We calculated the band gap and net spin moment per atom for 8 crystals that contain bromine with r2SCAN in VASP, and the results are listed below. A different method, rev-vdW-DF2, was used earlier to relax the crystal structures.

```
crystal,band gap (eV),net moment per atom (μB)
MnBr2 (C2/m),2.8,0.000
Ni2BrCl3 (C2/m),1.7,0.667
NiBr2 (R-3m),1.6,0.667
FeBr2 (CdI2 type),0.0,1.333
TiMnBr2O2 (Pmm2),0.3,0.833
CrBr3 (R-3),1.9,0.750
NiBr2 (CdI2 type),1.6,0.667
Cr4S3Br4O (Pmm2),0.5,1.000
```

The net spin moment per atom and the band gap tend to move in opposite directions: where the net spin moment per atom is larger, the band gap is mostly smaller. Here is one case that does not fit: the net spin moment per atom is 0.750 μB for CrBr3 and 0.667 μB for NiBr2 (R-3m), while the band gap is 1.9 eV for CrBr3 and 1.6 eV for NiBr2 (R-3m), so CrBr3 has the larger band gap of the two. The net spin moment per atom runs from 0.000 μB for MnBr2 up to 1.333 μB for FeBr2.